This table contains calculated values of work function and density of states near the Fermi level for 9 sheets that contain sulfur. All calculations were done in SIESTA 5.4.2 using LDA. All structures used here had previously been relaxed with PBE.

| crystal | work function (eV) | DOS within 0.2 eV of the Fermi level (states/eV per atom) |
|---|---|---|
| ReWS4 | 4.66 | 0.534 |
| ReSeS | 4.73 | 0.306 |
| TiVS4 | 5.79 | 0.614 |
| ZrVS4 | 5.92 | 0.596 |
| HfVS4 | 5.94 | 0.530 |
| VSnS4 | 6.07 | 0.442 |
| WSnS4 | 6.18 | 0.357 |
| VWS4 | 6.20 | 0.498 |
| ZrWS4 | 6.35 | 0.611 |

The largest work function in the table is that of ZrWS4, 6.35 eV, and the smallest is that of ReWS4, 4.66 eV. The values show no clear connection between density of states near the Fermi level and work function. For ReWS4 and HfVS4, the density of states near the Fermi level is nearly the same (0.534 states/eV per atom, 0.530 states/eV per atom), whereas the work function is 4.66 eV for ReWS4 and 5.94 eV for HfVS4.